This table records the maximum zone-centre phonon frequency without LO shift, mean nearest-neighbour distance and minimum optical phonon frequency obtained for 8 crystals that contain yttrium. All values were calculated with PET-OMat-S in UPET.

\begin{tabular}{lrrr}
\hline
crystal & max. phonon at Γ, no LO shift (cm⁻¹) & mean nearest-neighbour distance (Å) & min. optical phonon at Γ (cm⁻¹) \\
\hline
YGaN2 (Pmc2\_1) & 625.12 & 2.05 & 86.85 \\
YAlIn2N4 (Pm) & 640.45 & 2.06 & 88.89 \\
YAlGa2N4 (C2/m) & 660.63 & 2.08 & 40.31 \\
YSc2Al2N5 (R3m) & 689.64 & 2.19 & 97.74 \\
YSc2InN4 (I4/mmm) & 522.78 & 2.32 & 112.45 \\
Y2Sc3InAs6 (Cm) & 239.94 & 2.79 & 48.89 \\
CsYBr2Cl2 (R3m) & 239.15 & 2.92 & 26.50 \\
Y2GaAg (P4/mmm) & 147.52 & 3.11 & 89.85 \\
\hline
\end{tabular}

Of all entries, the minimum optical phonon frequency of YSc2InN4 was highest (112.45 cm⁻¹), and that of CsYBr2Cl2 was lowest (26.50 cm⁻¹). The maximum zone-centre phonon frequency without LO shift showed no clear dependence on minimum optical phonon frequency across the table.